For 15 crystals that contain hafnium I ran PBEsol calculations in VASP. The table gives the resulting Young's modulus and product of resistivity and mean free path.

| crystal | structure | Young's modulus (GPa) | resistivity × mean free path (×10⁻¹⁶ Ω m²) |
|---|---|---|---|
| Hf3C2N | P-3m1 | 486.9 | 15.36 |
| HfTi2CN2 | P-3m1 | 458.2 | 9.35 |
| HfTi2N3 | P-3m1 | 456.5 | 7.89 |
| Hf2TiC3 | P-3m1 | 449.5 | 25.16 |
| HfTi2C3 | P-3m1 | 446.5 | 23.97 |
| Hf2TiN3 | I4/mmm | 432.1 | 7.84 |
| HfTi3N2 | Amm2 | 299.5 | 13.49 |
| HfNbSi | Ima2 | 290.6 | 14.09 |
| Hf2Ge | I4/mcm | 244.8 | 17.65 |
| HfTaN | P4/nmm | 226.2 | 11.82 |
| Hf2Al3Pd | R-3m | 214.0 | 14.83 |
| HfNiSi4 | R-3m | 185.2 | 19.86 |
| HfAlC2 | P-6m2 | 169.4 | 9.10 |
| Hf2Hg | I4/mmm | 131.4 | 12.44 |
| HfZn3 | Fm-3m | 90.0 | 17.66 |

The Young's modulus does not track the product of resistivity and mean free path here, as far as I can see. 6 crystals contain nitrogen. Their product of resistivity and mean free path averages 10.96 ×10⁻¹⁶ Ω m², against 17.20 ×10⁻¹⁶ Ω m² for the remaining ones. Of all entries, Hf2TiC3 has the largest product of resistivity and mean free path (25.16 ×10⁻¹⁶ Ω m²) and Hf2TiN3 the smallest (7.84 ×10⁻¹⁶ Ω m²).